# Crystals of space group I4/m: mean nearest-neighbour distance, elastic constant C11, Poisson's ratio and elastic constant C13

The table below lists the mean nearest-neighbour distance, elastic constant C11, Poisson's ratio and elastic constant C13 of 6 crystals of space group I4/m, all calculated with PET-MAD-S 1.6 in UPET.

| crystal | mean nearest-neighbour distance (Å) | C11 (GPa) | Poisson's ratio | C13 (GPa) |
|---|---|---|---|---|
| V4N5 | 1.947 | 428.96 | 0.25 | 175.16 |
| Sc4AlN5 | 2.139 | 420.73 | 0.19 | 104.06 |
| YSc4N5 | 2.213 | 382.38 | 0.17 | 78.76 |
| Sc4InN5 | 2.215 | 359.81 | 0.20 | 103.76 |
| Ba2CaWSe6 | 2.703 | 69.89 | 0.38 | 37.68 |
| Sc5GeTe4 | 2.779 | 119.88 | 0.27 | 24.60 |

If the crystals are compared in pairs, the one with the larger mean nearest-neighbour distance mostly has the lower elastic constant C11. The trend does not hold for Sc5GeTe4 and Ba2CaWSe6. With 2.779 Å, Sc5GeTe4 has the larger mean nearest-neighbour distance (against 2.703 Å for Ba2CaWSe6), but its elastic constant C11 is higher: 119.88 GPa against 69.89 GPa. The largest mean nearest-neighbour distance in the table belongs to Sc5GeTe4 (2.779 Å), the smallest to V4N5 (1.947 Å).